The lattice parameter c and density shown here were calculated for 6 crystals of space group I-42m that contain oxygen with the unnamed code at the HSE06 level. The mean atomic masses were not computed but derived from the formulas.

| crystal | c (Å) | density (g/cm³) | mean atomic mass (u) |
|---|---|---|---|
| Mn2AlAgO4 | 8.523 | 4.9 | 38.6 |
| AlCd2AgO4 | 8.847 | 6.1 | 53.0 |
| Al4CN2O | 8.954 | 3.2 | 20.5 |
| Ga4CN2O | 9.201 | 5.9 | 41.9 |
| In4CN2O | 10.200 | 6.7 | 64.4 |
| Ba6AlGaO10 | 11.766 | 5.9 | 60.0 |

Ba6AlGaO10 and Mn2AlAgO4 mark the two ends of the range in lattice parameter c, with 11.766 Å and 8.523 Å. Crystals with larger lattice parameters c mostly have higher mean atomic masses as well.

Compare Al4CN2O and Mn2AlAgO4. With 8.954 Å, the lattice parameter c of Al4CN2O is larger than the 8.523 Å of Mn2AlAgO4, yet its mean atomic mass, 20.5 u, is lower than 38.6 u. In Al4CN2O 8.954 Å, Ga4CN2O 9.201 Å, In4CN2O 10.200 Å, each step down the group raises the lattice parameter c.